We used the unnamed code with r2SCAN to calculate the effective hole mass, effective electron mass and minimum direct gap of 10 crystals of space group C2/m. The table shows the values.

| crystal | hole mass (mₑ) | electron mass (mₑ) | minimum direct gap (eV) |
|---|---|---|---|
| Tl2CuAuO2 | 1.060 | 0.477 | 1.4 |
| Sc4InN5 | 0.546 | 0.419 | 1.7 |
| Mg2TaN3 | 0.518 | 0.412 | 1.9 |
| HfSnPb2O6 | 1.015 | 0.331 | 2.9 |
| YSc8Ga2InN12 | 0.403 | 0.311 | 0.9 |
| Mg5Cd2O7 | 1.476 | 0.306 | 3.2 |
| HfCd2SnO6 | 2.010 | 0.281 | 2.5 |
| Y2Sc3AlN6 | 0.406 | 0.278 | 1.5 |
| AlGa2N3 | 0.661 | 0.249 | 1.5 |
| Sn2Te5 | 0.126 | 0.195 | 0.7 |

The effective hole mass is largest for HfCd2SnO6 and smallest for Sn2Te5. The minimum direct gap and the effective hole mass tend to rise together.

An exception is Mg2TaN3. Its minimum direct gap is larger than that of Tl2CuAuO2 (1.9 eV against 1.4 eV), but its effective hole mass is smaller: 0.518 mₑ against 1.060 mₑ. For the 4 crystals that contain oxygen, the mean effective hole mass is 1.390 mₑ, against 0.443 mₑ for the rest.